Table 1 lists the electron affinity, minimum direct gap and ionisation energy of 6 films with (001) faces. I calculated all values with vdW-DF-C09 in SIESTA. All calculations start from structures that I relaxed previously with PBEsol.

```
crystal	crystal structure	film	electron affinity (eV)	minimum direct gap (eV)	ionisation energy (eV)
HfO2(001)	Pbca	5.0 Å	4.1	3.2	7.335
SiGeO4(001)	P2_1	7.0 Å	4.9	3.1	7.965
Mg2ZnO3(001)	C2/m	11.3 Å	3.4	2.5	5.556
SrZnO2(001)	Pnma	16.9 Å	3.0	2.1	4.995
TiO2(001)	I4_1/amd	7.2 Å	4.6	1.9	6.130
Si(001)	C2/m	11.0 Å, H-capped	4.0	1.3	5.022
```

In this set, the electron affinity is largest for SiGeO4(001) and smallest for SrZnO2(001), at 4.9 eV and 3.0 eV respectively. The ionisation energy and the electron affinity broadly go together in this table. A higher ionisation energy usually comes with a larger electron affinity. This does not hold for HfO2(001) and TiO2(001). Although HfO2(001) has the higher ionisation energy (7.335 eV against 6.130 eV), its electron affinity (4.1 eV) is smaller than that of TiO2(001) (4.6 eV). A similar ionisation energy does not imply a similar electron affinity here. The ionisation energy of SrZnO2(001) is 4.995 eV and that of Si(001) is 5.022 eV, but their electron affinities are 3.0 eV and 4.0 eV.